Let us work through a set of 10 crystals of space group P4/mmm that contain oxygen. Their maximum zone-centre phonon frequency without LO shift, mean nearest-neighbour distance and minimum optical phonon frequency were calculated with SevenNet 0.13.0 at the SevenNet-l3i5 level and are listed below. Unlike the other columns, the mean atomic mass was not calculated with the method above but worked out from the formula.

```
crystal	max. phonon at Γ, no LO shift (cm⁻¹)	mean nearest-neighbour distance (Å)	mean atomic mass (u)	min. optical phonon at Γ (cm⁻¹)
InAuO	188.4	2.34	109.3	-73.8
Ba2CdHgO4	575.6	2.26	81.5	21.1
Ce3ZrO8	592.4	2.32	53.3	50.1
Ti2Pb2O5	627.6	2.15	65.6	-95.6
Sr2CaRu3O9	643.1	2.14	44.2	-81.9
SrCaNb2O6	665.5	2.20	41.0	-140.0
Ca2TiVO6	673.2	2.09	27.5	-107.7
Ti3SnPb2O9	684.7	2.14	54.7	-195.1
KLaHf2O6	749.2	2.22	63.1	-79.1
Sr2ScNbO6	755.7	2.16	40.9	-177.2
```

As a rule, a higher minimum optical phonon frequency tends to come with a lower maximum zone-centre phonon frequency without LO shift in this table, though not in every case. Compare KLaHf2O6 and SrCaNb2O6. KLaHf2O6 has the higher minimum optical phonon frequency, -79.1 cm⁻¹ against -140.0 cm⁻¹. But its maximum zone-centre phonon frequency without LO shift, 749.2 cm⁻¹, is higher than the 665.5 cm⁻¹ of SrCaNb2O6.

Before going on, check the phonon frequencies for negative values. A negative value here means the frequency is imaginary, and that in turn means the structure is not stable in this form.